Densities of states near the Fermi level of 11 crystals of four elements, from LDA calculations in GPAW. Structures were relaxed beforehand with r2SCAN. Mean atomic mass comes from the formula alone.

```
crystal,structure,mean atomic mass (u),DOS within 0.2 eV of the Fermi level (states/eV per atom)
ZnAl2GeO6,P-6m2,28.80,0.072
AlIn2PN2,I-4m2,52.60,0.083
CoNiIrSi6,P3m1,53.15,0.239
HfTa2MoC4,Pmm2,85.55,0.356
Cs2SBrF6,Fm-3m,49.18,0.406
Nb2WCN2,I4mm,68.28,0.432
Ti2TaVSi4,Pmmm,55.00,0.555
In2Ni6BiSb,Pmm2,91.25,0.592
TaWSiC,R3m,101.22,0.732
HfTiAsC,P3m1,78.32,0.746
TaMoSiC,R3m,79.25,0.814
```

Of all entries, TaMoSiC has the highest density of states near the Fermi level and ZnAl2GeO6 the lowest density of states near the Fermi level, with 0.814 states/eV per atom and 0.072 states/eV per atom. On the whole, the higher the mean atomic mass, the higher the density of states near the Fermi level. For HfTa2MoC4 the mean atomic mass is higher than for Ti2TaVSi4 (85.55 u, 55.00 u), but the density of states near the Fermi level is lower (0.356 states/eV per atom, 0.555 states/eV per atom).